**Net spin moment per atom, density of states near the Fermi level and work function in a set of films that contain cobalt**

The table covers 9 films that contain cobalt. Its columns give the net spin moment per atom, density of states near the Fermi level and work function, computed with PBE+rVV10L in VASP. The geometries come from an earlier relaxation with PBE.

\begin{tabular}{lrrrrr}
\hline
crystal & crystal structure & film & net moment per atom (μB) & DOS within 0.2 eV of the Fermi level (states/eV per atom) & work function (eV) \\
\hline
Al6Co2Cu4Pt3(001) & – & 13 Å, Co at the surface & 0.120 & 0.6 & 4.27 \\
Fe2Co3Pt(100) & – & 8 Å, Pt at the surface & 1.886 & 1.1 & 4.98 \\
CoCu(11-20) & R-3m & 5.0 Å & 0.884 & 1.1 & 4.49 \\
FeCo(100) & – & 8 Å, Fe at the surface & 2.247 & 1.1 & 4.16 \\
AlCoNi3Pt(100) & – & 13 Å, Al at the surface & 0.565 & 1.1 & 4.80 \\
CoNi3Pt2(100) & – & 13 Å, Pt at the surface & 0.786 & 1.4 & 5.26 \\
CoNi3PdPt(100) & – & 13 Å, Pd at the surface & 0.776 & 1.4 & 4.97 \\
CoNi3PtRu(100) & – & 13 Å, Ru at the surface & 0.841 & 1.4 & 5.13 \\
Co2Ir(110) & – & 8 Å, Ir at the surface & 1.258 & 1.4 & 5.23 \\
\hline
\end{tabular}

The largest net spin moment per atom belongs to FeCo(100), with 2.247 μB. The smallest net spin moment per atom belongs to Al6Co2Cu4Pt3(001), with 0.120 μB. Sorting by density of states near the Fermi level does not sort by net spin moment per atom. In this set they seem unrelated.